Calculations with PBE in CP2K provide the volume per atom and minimum direct gap of 16 crystals of space group P-43m, which are given in the table below.

```json
[
  {"crystal": "Rb4SnS4", "volume per atom (Å³)": 36.053, "minimum direct gap (eV)": 1.76},
  {"crystal": "KSrIn3P4", "volume per atom (Å³)": 30.874, "minimum direct gap (eV)": 0.30},
  {"crystal": "TaCu3S4", "volume per atom (Å³)": 21.369, "minimum direct gap (eV)": 2.32},
  {"crystal": "SrLi3AlTe4", "volume per atom (Å³)": 31.521, "minimum direct gap (eV)": 1.19},
  {"crystal": "TaCu3Se4", "volume per atom (Å³)": 23.645, "minimum direct gap (eV)": 2.02},
  {"crystal": "NbCu3S4", "volume per atom (Å³)": 21.310, "minimum direct gap (eV)": 2.05},
  {"crystal": "SiSn3C4", "volume per atom (Å³)": 14.928, "minimum direct gap (eV)": 1.92},
  {"crystal": "Zn3CdTe4", "volume per atom (Å³)": 31.343, "minimum direct gap (eV)": 0.83},
  {"crystal": "SiC7", "volume per atom (Å³)": 6.901, "minimum direct gap (eV)": 3.08},
  {"crystal": "Si3Ge5", "volume per atom (Å³)": 22.515, "minimum direct gap (eV)": 0.54},
  {"crystal": "SrLi3InTe4", "volume per atom (Å³)": 34.190, "minimum direct gap (eV)": 0.76},
  {"crystal": "Zn3CdS4", "volume per atom (Å³)": 21.601, "minimum direct gap (eV)": 1.64},
  {"crystal": "Mg4ZrN4", "volume per atom (Å³)": 13.661, "minimum direct gap (eV)": 2.59},
  {"crystal": "ZnCd3S4", "volume per atom (Å³)": 24.805, "minimum direct gap (eV)": 1.14},
  {"crystal": "ZnCd3Te4", "volume per atom (Å³)": 34.950, "minimum direct gap (eV)": 0.68},
  {"crystal": "Al3GaSb4", "volume per atom (Å³)": 30.406, "minimum direct gap (eV)": 0.63}
]
```

The minimum direct gap is largest for SiC7, at 3.08 eV, and smallest for KSrIn3P4, at 0.30 eV. On the whole, the crystals with the larger minimum direct gap are those with the smaller volume per atom. Rb4SnS4 and Si3Ge5 form an exception: with minimum direct gap values of 1.76 eV and 0.54 eV, the volume per atom of Rb4SnS4 (36.053 Å³) is larger than that of Si3Ge5 (22.515 Å³). Of the crystals in the table, 3 contain strontium. Their mean minimum direct gap is 0.75 eV, and that of the others 1.63 eV.